For 7 crystals of space group P4/mmm that contain lead, I give the lattice parameter a and density below. These are calculated values, obtained with PBE+D3(BJ) as implemented in CP2K. I took the mean atomic mass from the formula, not from the calculations.

| crystal | a (Å) | density (g/cm³) | mean atomic mass (u) |
|---|---|---|---|
| RbPbIBr2 | 5.886 | 4.38 | 115.88 |
| CuPbPF | 4.061 | 7.04 | 80.18 |
| SrGe2PbO6 | 3.880 | 7.62 | 53.61 |
| Ba2CaPbO | 5.551 | 5.88 | 107.59 |
| SrSnPb2 | 4.949 | 8.44 | 155.18 |
| Ba2SrPbO | 5.518 | 6.10 | 117.10 |
| BaSr2PbO | 5.252 | 5.94 | 107.15 |

On the whole, a higher density mostly comes with a smaller lattice parameter a here. I note an exception in SrSnPb2 and CuPbPF. The density is 8.44 g/cm³ for SrSnPb2 and 7.04 g/cm³ for CuPbPF, and the lattice parameter a is 4.949 Å and 4.061 Å, so the lattice parameter a of SrSnPb2 is larger. The 3 crystals that contain barium have a mean lattice parameter a of 5.440 Å. The others average 4.694 Å.